# Calculated lattice parameter a and formation energy of crystals of space group I4_1/a

In the following table, 10 crystals of space group I4_1/a are compared by their lattice parameter a and formation energy, as calculated with PBEsol in VASP 6.6.1.

| crystal | a (Å) | formation energy (eV/atom) |
|---|---|---|
| LaNbO4 | 5.368 | −3.26 |
| ZrSiO4 | 4.739 | −3.21 |
| SrWO4 | 5.419 | −2.71 |
| CeGeO4 | 5.068 | −2.62 |
| CaSO4 | 4.843 | −2.28 |
| MoPbO4 | 5.429 | −1.89 |
| Mn2ZnO4 | 6.030 | −1.63 |
| AuReO4 | 5.456 | −0.92 |
| CdNi2O4 | 6.063 | −0.91 |
| In4Au | 6.174 | −0.11 |

At −0.11 eV/atom, In4Au has the highest formation energy in the table, and LaNbO4, at −3.26 eV/atom, has the lowest. There is a general tendency for the formation energy to be higher when the lattice parameter a is larger. Against this tendency, the formation energy of LaNbO4 is lower than that of CaSO4, −3.26 eV/atom as opposed to −2.28 eV/atom, even though LaNbO4 has the larger lattice parameter a of the two (5.368 Å as opposed to 4.843 Å). Although the lattice parameter a of SrWO4 (5.419 Å) is close to that of AuReO4 (5.456 Å), the two crystals differ markedly in formation energy, with −2.71 eV/atom and −0.92 eV/atom.